# The distance to the site's neighbours and change in volume per atom of point defects in crystals that contain fluorine from calculation

The table lists the distance to the site's neighbours and change in volume per atom of 19 point defects in crystals that contain fluorine, calculated with SevenNet-0 in SevenNet.

| crystal | crystal structure | defect | mean distance to neighbours (Å) | change in volume (%) |
|---|---|---|---|---|
| LuYO2F2 | R3m | S-doped, cell of 24 atoms | 2.871 | 10.0 |
| PbF2 | fluorite | Cl-doped, cell of 24 atoms | 2.783 | 4.4 |
| SrHF | I-4m2 | Se-doped, +0.75% biaxial strain in the (001) plane, cell of 24 atoms | 2.766 | 4.7 |
| Cs2ClF | R-3m | Sr-doped, −1.2% biaxial strain in the (0001) plane, cell of 28 atoms | 2.727 | -1.5 |
| SrClF | P4/nmm | 25% O | 2.537 | 0.5 |
| SrSnF4 | R-3m | H-doped, cell of 24 atoms | 2.440 | 1.8 |
| Ca3PbF8 | P4/mmm | Bi-doped, cell of 48 atoms | 2.397 | -0.8 |
| PbClF | P4/nmm | 12.5% In, −1.5% biaxial strain in the (001) plane | 2.319 | -1.2 |
| KAuF4 | I4/mcm | Se-doped, cell of 24 atoms | 2.318 | 4.9 |
| SrCaF4 | R-3m | Lu-doped, cell of 24 atoms | 2.272 | 0.9 |
| MgZnF4 | P-42_1m | Sb-doped, cell of 24 atoms | 2.265 | 6.0 |
| Mg3ZnF8 | C2/m | 16.7% Na | 2.225 | 4.2 |
| CaCuF4 | I4/mcm | S-doped, cell of 24 atoms | 2.087 | 3.5 |
| KNaMg2F6 | P4/mmm | 8.33% O | 2.044 | 1.2 |
| NaMgF3 | Cmcm | 16.7% Ga | 1.989 | 1.6 |
| CrF2 | P2_1/c | 6.25% O, −1.2% biaxial strain in the (100) plane | 1.966 | -4.6 |
| NiF2 | rutile | O-doped, −0.8% biaxial strain in the (001) plane, cell of 24 atoms | 1.952 | 0.5 |
| KNaVF6 | F-43m | Ta-doped, cell of 36 atoms | 1.926 | 3.0 |
| AlNiF5 | Immm | Si-doped, cell of 28 atoms | 1.704 | 1.4 |

Across the table, the distance to the site's neighbours varies without evident dependence on the change in volume per atom.